Calculated elastic constant C11, lattice parameter a and elastic constant C12 across crystals with the antifluorite structure

Using PBE+D4 in CP2K, we calculated the elastic constant C11, lattice parameter a and elastic constant C12 of 7 crystals with the antifluorite structure, and the results are listed below.

| crystal | C11 (GPa) | a (Å) | C12 (GPa) |
|---|---|---|---|
| Cu2Se | 96 | 5.7564 | 97.7 |
| Cu2S | 127 | 5.5023 | 104.8 |
| Li2O | 208 | 4.5952 | 18.9 |
| Li2Te | 49 | 6.4281 | 17.6 |
| Cu2Te | 76 | 6.1181 | 86.2 |
| Li2Se | 71 | 5.9397 | 19.7 |
| Li2S | 89 | 5.6374 | 21.0 |

The largest lattice parameter a in the table belongs to Li2Te (6.4281 Å). The smallest lattice parameter a belongs to Li2O (4.5952 Å). In most cases, the crystals with a larger lattice parameter a show a lower elastic constant C11. Exceptions exist. Take Cu2Se: its lattice parameter a, 5.7564 Å, is larger than that of Li2S, 5.6374 Å. Yet its elastic constant C11, 96 GPa, is higher than that of Li2S, 89 GPa.